## Table of elastic constant C11, bulk modulus and minimum optical phonon frequency across crystals of four elements

Using MACE-MPA-0 in MACE, we computed the elastic constant C11, bulk modulus and minimum optical phonon frequency of 14 crystals of four elements. The table summarizes what came out. Do not count the mean atomic mass among the computed results. It is fixed by the formula.

| crystal | structure | C11 (GPa) | bulk modulus (GPa) | mean atomic mass (u) | min. optical phonon at Γ (cm⁻¹) |
|---|---|---|---|---|---|
| Sc2AlRuO6 | R-3 | 287.98 | 160.2 | 31.40 | 186 |
| AlNiCuRu | P4mm | 234.63 | 179.7 | 62.57 | 136 |
| ErNiRuSi2 | I-4m2 | 219.83 | 148.6 | 76.64 | 108 |
| Mn3Ga2Co6Si | P-3m1 | 347.70 | 181.5 | 57.16 | 98 |
| HfTi2V2N5 | R3m | 378.63 | 239.1 | 44.61 | 87 |
| Ba3ZrSn2O9 | P4/mmm | 253.97 | 137.2 | 58.98 | 69 |
| MgIn2GeO6 | P-6m2 | 211.16 | 138.9 | 42.26 | 65 |
| ZrTaNbO6 | P3m1 | 372.02 | 264.3 | 51.23 | 64 |
| La2AlGaO6 | P4/mmm | 323.18 | 196.2 | 47.05 | 62 |
| Ga2InSbAs2 | I-4m2 | 89.39 | 51.2 | 87.64 | 58 |
| InBiSbAs | R3m | 57.80 | 43.2 | 130.12 | 51 |
| PdPt5Si5Ge | Pmm2 | 224.78 | 178.0 | 107.91 | 43 |
| Be3HgTe2S2 | R3m | 86.06 | 54.9 | 68.37 | 34 |
| Cs2LiGaI6 | P4/mmm | 26.38 | 6.8 | 110.39 | -96 |

Sorting by bulk modulus and by elastic constant C11 gives broadly similar orders, since crystals with a higher bulk modulus tend to have a higher elastic constant C11. AlNiCuRu and Sc2AlRuO6 go against this tendency. The bulk modulus of AlNiCuRu (179.7 GPa) is higher than that of Sc2AlRuO6 (160.2 GPa), yet its elastic constant C11 (234.63 GPa) is lower than the elastic constant C11 of Sc2AlRuO6 (287.98 GPa). Of the crystals listed, ZrTaNbO6 has the highest bulk modulus (264.3 GPa) and Cs2LiGaI6 has the lowest bulk modulus (6.8 GPa).

The phonon frequencies are listed in the table. Where a value is negative, the frequency is in fact imaginary, and the structure is not stable in the form shown.